Table entries give the minimum direct gap and effective electron mass for 11 crystals that contain strontium. These values come from LDA calculations carried out in VASP. The crystal structures had been relaxed with PBE before these calculations.

| crystal | minimum direct gap (eV) | electron mass (mₑ) |
|---|---|---|
| SrHfAl2O6 (R32) | 3.528 | 0.616 |
| Sr3HfTi2O9 (P4/mmm) | 1.970 | 0.614 |
| Sr3Ti2SnO9 (P4/mmm) | 2.098 | 0.608 |
| SrCaZr2O6 (P4/mmm) | 3.504 | 0.499 |
| BaSrHf2O6 (P4/mmm) | 3.519 | 0.465 |
| Sr2TaInO6 (P4/mmm) | 2.221 | 0.437 |
| CsSrCl3 (P1) | 4.761 | 0.405 |
| Sr2ZrPbO6 (C2/m) | 1.950 | 0.378 |
| Sr3Ti2PbO9 (P4/mmm) | 1.352 | 0.305 |
| Sr2ZrPbO6 (P4mm) | 1.044 | 0.234 |
| Sr2TiPbO6 (P4/mmm) | 0.791 | 0.189 |

The minimum direct gap ranges from 0.791 eV for Sr2TiPbO6 to 4.761 eV for CsSrCl3. Crystals with a larger effective electron mass tend to have a larger minimum direct gap as well. The tendency does not hold for Sr3HfTi2O9 and CsSrCl3: Sr3HfTi2O9 has the larger effective electron mass, 0.614 mₑ against 0.405 mₑ, but a smaller minimum direct gap, 1.970 eV against 4.761 eV. Among the 4 entries that contain lead, the mean minimum direct gap is 1.284 eV. Among the other entries, it is 3.086 eV.